All the values in the table below come from calculations, not measurements: r2SCAN in the unnamed plane-wave code was used to work out the gap between filled and empty levels and maximum atomic spin moment of 14 point defects in crystals that contain manganese. These calculations start from crystal structures that had been relaxed with another method, namely PBEsol.

| crystal | crystal structure | defect | gap between filled and empty levels (eV) | max. spin moment of an atom (μB) |
|---|---|---|---|---|
| BaMnO3 | cubic perovskite | Ba vacancy, cell of 39 atoms | 0.000 | 2.332 |
| MnNiF4 | Cmmm | Cu-doped, cell of 24 atoms | 0.000 | 4.112 |
| V2Mn2O7 | C2/m | F-doped, cell of 33 atoms | 0.000 | 3.863 |
| MnBi2Se4 | C2/m | Mn-on-Bi antisite (6-fold site), cell of 28 atoms | 0.000 | 4.286 |
| Mn2FeCuO6 | R3 | O vacancy (3-fold site), cell of 39 atoms | 0.000 | 3.664 |
| Ca2Ti2MnO8 | C2/m | H interstitial, cell of 27 atoms | 0.170 | 2.940 |
| K6MnO4 | P6_3mc | Mn vacancy, cell of 43 atoms | 0.271 | 3.729 |
| Li2V2MnFeO8 | C2/m | O vacancy (next to 1 Li, 1 Mn and 1 V), cell of 41 atoms | 0.506 | 3.946 |
| MnHg2S3 | I-4m2 | Se-doped, cell of 24 atoms | 0.543 | 4.040 |
| MgMn4O6 | P-1 | F interstitial, cell of 34 atoms | 0.649 | 3.883 |
| Na6MnCl8 | Fm-3m | Cl vacancy (5-fold site), cell of 29 atoms | 0.706 | 4.441 |
| MnZnO3 | R32 | Pr-doped, cell of 40 atoms | 1.433 | 2.428 |
| MnH4Cl2O2 | C2/m | Cr-doped, cell of 36 atoms | 1.657 | 4.131 |
| Li2MnO3 | C2/m | O vacancy (site 2 of 2), cell of 35 atoms | 1.825 | 2.916 |

If you compare the maximum atomic spin moment with the gap between filled and empty levels, you will not find any clear pattern here. Compare Cu-doped MnNiF4 with Cr-doped MnH4Cl2O2. Their maximum atomic spin moment is almost identical, at 4.112 μB and 4.131 μB, yet the gap between filled and empty levels is 0.000 eV for Cu-doped MnNiF4 and 1.657 eV for Cr-doped MnH4Cl2O2.